### Table of formation energy and effective electron mass, crystals that contain lanthanum

Below are formation energy and effective electron mass of 14 crystals that contain lanthanum. The values come from r2SCAN calculations run in VASP.

```
crystal        structure  formation energy (eV/atom)  electron mass (mₑ)
LaTaPb2O6          Fm-3m                      -2.419               0.306
Na2La2Sn3O10      I4/mmm                      -2.381               0.317
NaLaSn2O6          I-42m                      -2.368               0.332
LaTaPb2O6           C2/m                      -2.560               0.378
CaLa2Se4           I-42d                      -2.334               0.636
CaLaScO4            I4mm                      -3.028               0.711
La4TeSO4            Cmmm                      -3.377               0.746
LaYGa2O6           I-42m                      -2.971               0.748
LaAlBi2O6         Pmn2_1                      -2.260               0.886
La2LuY3O9           P3m1                      -3.796               1.078
Na2La2Zr3O10      I4/mmm                      -3.373               1.117
LaTiNO2       I2_12_12_1                      -3.051               1.137
La3AlO6           Cmc2_1                      -3.700               1.271
LaLuAl2O6         P2_1/c                      -3.409               1.457
```

As a rule, the effective electron mass is smaller in crystals whose formation energy is higher. LaAlBi2O6 and LaTaPb2O6 (C2/m) go against this tendency. LaAlBi2O6 has the higher formation energy (-2.260 eV/atom against -2.560 eV/atom), yet its effective electron mass is larger: 0.886 mₑ against 0.378 mₑ. CaLa2Se4 is also an exception: it has the higher formation energy (-2.334 eV/atom against -2.419 eV/atom for LaTaPb2O6 (Fm-3m)), yet its effective electron mass is larger, at 0.636 mₑ against 0.306 mₑ. La4TeSO4 and LaLuAl2O6 have nearly the same formation energy (-3.377 eV/atom, -3.409 eV/atom) but clearly different effective electron mass (0.746 mₑ, 1.457 mₑ). At the top of the formation energy range is LaAlBi2O6 with -2.260 eV/atom. At the bottom is La2LuY3O9 with -3.796 eV/atom.